The values in this table were calculated, not taken from elsewhere: maximum atomic spin moments for 11 crystals that contain vanadium, from HSEsol runs in the unnamed code. The geometries came from an earlier relaxation with PBEsol. The mean atomic mass was derived from the formula rather than from the runs. Some of these crystals exist only on paper, and calculations like these did not tell whether all of them can be made.

```
crystal      structure  max. spin moment of an atom (μB)  mean atomic mass (u)
Li2V2MnFeO8       C2/m                             4.047                  25.3
Cs3V2CrF12        Amm2                             2.374                  43.4
V2O3              Ia-3                             1.600                  30.0
NbVO4            I-4m2                             1.523                  34.6
NbVO4             Cmmm                             1.470                  34.6
BiVO4           P4/mmm                             1.224                  54.0
VTl2CS           P-6m2                             1.163                 100.8
NbV3O8            C2/m                             1.118                  31.1
VIn2CS           P-6m2                             1.112                  64.9
HfVO4           Pmc2_1                             0.771                  48.9
Ba2VSbO6            Pm                             0.509                  54.3
```

The mean atomic mass and the maximum atomic spin moment tended to move in opposite directions: where the mean atomic mass was higher, the maximum atomic spin moment was mostly smaller. This did not hold for Cs3V2CrF12 compared with NbV3O8. With a higher mean atomic mass of 43.4 u against 31.1 u, Cs3V2CrF12 still had a larger maximum atomic spin moment, 2.374 μB against 1.118 μB. Of all the crystals in the table, Li2V2MnFeO8 came out with the largest maximum atomic spin moment, 4.047 μB, while Ba2VSbO6 came out with the smallest maximum atomic spin moment, 0.509 μB.